### Table: degree of spin polarisation near the Fermi level, mean nearest-neighbour distance and net spin moment per atom of crystals with the half-Heusler structure

The table lists degree of spin polarisation near the Fermi level, mean nearest-neighbour distance and net spin moment per atom for 10 crystals with the half-Heusler structure, calculated with PBE in SIESTA.

| crystal | degree of spin polarisation (%) | mean nearest-neighbour distance (Å) | net moment per atom (μB) |
|---|---|---|---|
| VPtSi | 99.8 | 2.52 | 0.33 |
| VNiSi | 87.2 | 2.37 | 0.31 |
| MnAuSi | 82.8 | 2.61 | 1.33 |
| NiCuPt | 78.7 | 2.44 | 0.31 |
| AlCoNi | 66.8 | 2.38 | 0.42 |
| CoNiSi | 66.4 | 2.33 | 0.51 |
| PdMoSi | 49.0 | 2.57 | 0.60 |
| MnPdSb | 40.6 | 2.71 | 1.38 |
| MnHgSi | 31.1 | 2.71 | 1.50 |
| TiVSi | 17.2 | 2.61 | 1.19 |

Crystals with a larger net spin moment per atom mostly have a larger mean nearest-neighbour distance. CoNiSi and NiCuPt run against this: CoNiSi has the larger net spin moment per atom (0.51 μB against 0.31 μB), yet its mean nearest-neighbour distance is smaller, 2.33 Å against 2.44 Å.